## Point defects in crystals that contain strontium, change in volume per atom and maximum atomic spin moment

This entry lists 17 point defects in crystals that contain strontium together with their change in volume per atom and maximum atomic spin moment, which I obtained from r2SCAN+rVV10 calculations in the unnamed code.

| crystal | crystal structure | defect | change in volume (%) | max. spin moment of an atom (μB) |
|---|---|---|---|---|
| SrS3 | Aea2 | 25% Lu | −4.863 | 0.243 |
| SrCaSb | I4/mmm | Si-doped, cell of 30 atoms | −1.379 | 0.027 |
| BaSrTi2O6 | R3m | Fe-doped, cell of 40 atoms | −0.952 | 3.293 |
| SrAgBiSe3 | P2_1/m | Sn-doped, cell of 24 atoms | −0.812 | 0.182 |
| SrWO4 | I4_1/amd | 12.5% V | −0.533 | 0.229 |
| SrCuO2 | P4/mmm | Fe-doped, cell of 32 atoms | 0.418 | 2.918 |
| Sr2RuO4 | I4/mmm | Fe-doped, cell of 35 atoms | 1.091 | 3.920 |
| SrSnB2O6 | R-3 | In-doped, cell of 40 atoms | 1.149 | 0.061 |
| SrHBr | P4/nmm | Te-doped, cell of 48 atoms | 1.173 | 0.458 |
| SrAlGaS4 | P4/nbm | Sn-doped, cell of 28 atoms | 1.457 | 0.183 |
| Sr4SnO6 | R-3c | Bi-doped, cell of 44 atoms | 1.661 | 0.146 |
| SrSc2O4 | Cmcm | Pb-doped, cell of 42 atoms | 2.188 | 0.187 |
| SrLiTiH6 | F-43m | Cd-doped, cell of 36 atoms | 2.660 | 0.694 |
| Sr3V2O8 | R-3m | Hf-doped, cell of 26 atoms | 3.634 | 0.248 |
| KSrCO3F | P-6m2 | P-doped, cell of 42 atoms | 4.250 | 0.178 |
| BaSr2MgGe2O8 | P-3m1 | P-doped, cell of 28 atoms | 4.467 | 0.305 |
| SrTiO3 | R3m | Bi-doped, cell of 35 atoms | 4.796 | 0.130 |

The largest maximum atomic spin moment here belongs to Fe-doped Sr2RuO4, at 3.920 μB. At the other end is Si-doped SrCaSb, with 0.027 μB. Knowing the maximum atomic spin moment of a crystal in this table tells me little about its change in volume per atom.